**The formation energy, volume per atom, band gap and density of crystals of space group P4/nmm that contain oxygen from calculation**

Listed below are the formation energy, volume per atom, band gap and density of 15 crystals of space group P4/nmm that contain oxygen. All values were calculated with PBE in VASP.

```
crystal     formation energy (eV/atom)  volume per atom (Å³)  band gap (eV)  density (g/cm³)
Mg3SiO5                          -2.76                 10.72          3.808             3.11
MoO3                             -1.96                 14.75          0.000             4.05
YClO                             -3.10                 17.21          5.125             4.51
Zn3SiO5                          -1.80                 11.00          1.740             5.10
P2Te2O                            0.09                 21.06          0.000             5.25
BaSrScNbO6                       -3.07                 14.04          0.705             5.43
ZrSO                             -2.49                 13.89          0.790             5.55
YZnAsO                           -1.83                 17.57          1.211             5.79
BaCaLuAsO6                       -2.58                 13.11          3.104             6.63
LaFeNO                           -1.49                 13.57          0.000             6.87
LiPbOF                           -1.68                 13.40          2.340             7.72
LaFeBiO                          -1.48                 21.46          0.000             8.12
CuBiTeO                          -0.56                 20.06          0.000             8.61
Hg3SiO5                          -1.03                 14.40          0.000             9.10
LuFeBiO                          -1.50                 18.85          0.000            10.04
```

The crystals with a larger band gap mostly have a lower formation energy. One exception is LiPbOF, whose band gap (2.340 eV) is larger than that of BaSrScNbO6 (0.705 eV) while its formation energy (-1.68 eV/atom) is higher than that of BaSrScNbO6 (-3.07 eV/atom). The mean band gap is 0.000 eV for the 3 crystals that contain bismuth and 1.569 eV for the others.